### Calculated density and mean nearest-neighbour distance of crystals that contain zinc

For 9 crystals that contain zinc, the density and mean nearest-neighbour distance were computed with UPET using PET-OMAD-S+D3(BJ). The values are collected in the table below. The mean atomic mass is not a calculated result. It follows directly from the formula.

```json
[
  {"crystal": "ZnSO4 (Pnma)", "density (g/cm³)": 4.0, "mean nearest-neighbour distance (Å)": 1.565, "mean atomic mass (u)": 26.9},
  {"crystal": "Mg3ZnO4 (Pmmm)", "density (g/cm³)": 4.5, "mean nearest-neighbour distance (Å)": 2.090, "mean atomic mass (u)": 25.3},
  {"crystal": "Mg3ZnO4 (Cmmm)", "density (g/cm³)": 4.5, "mean nearest-neighbour distance (Å)": 2.088, "mean atomic mass (u)": 25.3},
  {"crystal": "ZnBeSe2 (Pmc2_1)", "density (g/cm³)": 5.1, "mean nearest-neighbour distance (Å)": 2.255, "mean atomic mass (u)": 58.1},
  {"crystal": "Zn6Te5Se (P3m1)", "density (g/cm³)": 5.9, "mean nearest-neighbour distance (Å)": 2.550, "mean atomic mass (u)": 92.4},
  {"crystal": "Sr2ZnMoO6 (Fm-3m)", "density (g/cm³)": 5.9, "mean nearest-neighbour distance (Å)": 2.087, "mean atomic mass (u)": 43.3},
  {"crystal": "ZnHgS2 (P6_3mc)", "density (g/cm³)": 6.4, "mean nearest-neighbour distance (Å)": 2.349, "mean atomic mass (u)": 82.5},
  {"crystal": "ZnCdO2 (R3m)", "density (g/cm³)": 6.4, "mean nearest-neighbour distance (Å)": 2.001, "mean atomic mass (u)": 52.4},
  {"crystal": "BaSrZnWO6 (F-43m)", "density (g/cm³)": 7.5, "mean nearest-neighbour distance (Å)": 2.111, "mean atomic mass (u)": 57.0}
]
```

A rough rule holds in this set. A larger mean nearest-neighbour distance tends to come with a higher mean atomic mass. Treat it as a tendency only. Here is a case that breaks the rule. Mg3ZnO4 (Pmmm) has a mean nearest-neighbour distance of 2.090 Å, ZnCdO2 one of 2.001 Å. So the mean nearest-neighbour distance is larger for Mg3ZnO4 (Pmmm). Its mean atomic mass is 25.3 u, though, and that is lower than 52.4 u for ZnCdO2. Look at one pair: Mg3ZnO4 (Cmmm) and BaSrZnWO6. The mean nearest-neighbour distance hardly differs (2.088 Å, 2.111 Å). The mean atomic mass differs a good deal (25.3 u, 57.0 u). For Zn6Te5Se the mean nearest-neighbour distance is 2.550 Å. No crystal in the table goes above that. For ZnSO4 it is 1.565 Å, and none goes below.